**Table: minimum direct gap and volume per atom of crystals of space group Amm2**

Runs in the unnamed code with r2SCAN gave the minimum direct gap and volume per atom of the 12 crystals of space group Amm2 listed in the table.

| crystal | minimum direct gap (eV) | volume per atom (Å³) |
|---|---|---|
| SrCaTi2O6 | 2.835 | 11.8 |
| Sr2ZrHfO6 | 4.421 | 14.1 |
| KNbO3 | 3.399 | 13.0 |
| KLuTi2O6 | 3.237 | 11.7 |
| CaTi2PbTeO5 | 0.258 | 17.2 |
| SnP2H5CI3 | 1.613 | 26.1 |
| ZrWO5 | 0.756 | 14.3 |
| AlGa2InSb4 | 0.411 | 30.5 |
| Al2In2SbAs3 | 0.317 | 27.1 |
| K2TiMoO6 | 1.908 | 12.8 |
| Hf3SnO8 | 3.750 | 11.2 |
| Ga4AsP3 | 1.709 | 20.8 |

At the top of the range for minimum direct gap stood Sr2ZrHfO6 with 4.421 eV, and at the bottom stood CaTi2PbTeO5 with 0.258 eV. The table showed a tendency for the volume per atom to be smaller in crystals whose minimum direct gap was larger. Against this tendency, the volume per atom of Sr2ZrHfO6 (14.1 Å³) was larger than that of SrCaTi2O6 (11.8 Å³), even though Sr2ZrHfO6 had the larger minimum direct gap (4.421 eV against 2.835 eV).